This table holds the band gap and formation energy for 15 crystals that contain yttrium. None of it is measured: the numbers were computed with PBEsol, using VASP 6.6.1. We list the mean atomic mass for reference only, since it comes from the formula and not from the calculations.

| crystal | structure | band gap (eV) | formation energy (eV/atom) | mean atomic mass (u) |
|---|---|---|---|---|
| LuYZn17 | R3m | 0.000 | -0.2353 | 72.39 |
| YSc3As4 | R-3m | 0.000 | -1.4426 | 65.43 |
| LuYO3 | P2/m | 3.958 | -3.6082 | 62.37 |
| LaY2TaO7 | Cmcm | 3.571 | -3.5263 | 55.42 |
| Y2AlSi2 | Immm | 0.000 | -0.7994 | 52.19 |
| Na2YSe2F | Cmmm | 1.164 | -1.8861 | 51.97 |
| YGa2InN4 | I-4 | 1.307 | -0.6451 | 49.90 |
| YScGaInN4 | R3m | 0.925 | -0.9409 | 46.80 |
| YScO3 | C2/m | 3.802 | -3.5664 | 36.37 |
| YAlN2 | P-3m1 | 0.000 | -1.3844 | 35.98 |
| Y2VAsO8 | I-4m2 | 3.428 | -2.8030 | 35.97 |
| YSc4GaN6 | P4mm | 0.000 | -1.6634 | 35.21 |
| YScAlN3 | Amm2 | 0.299 | -1.5122 | 33.81 |
| YSc3Al2N6 | Pm | 0.872 | -1.6489 | 30.15 |
| YB12 | Fm-3m | 0.000 | -0.2593 | 16.82 |

No crystal in the table has a formation energy above that of LuYZn17 (-0.2353 eV/atom) or below that of LuYO3 (-3.6082 eV/atom). If you sort by band gap, you will see the formation energy fall as the band gap rises for most of the crystals, though not for every one. An exception to watch for is YGa2InN4. Its band gap of 1.307 eV is above the 0.000 eV of YSc4GaN6, and still its formation energy (-0.6451 eV/atom) is higher than that of YSc4GaN6 (-1.6634 eV/atom). Averaged over the 4 crystals that contain oxygen, the formation energy is -3.3760 eV/atom, compared with -1.1289 eV/atom for the remaining ones.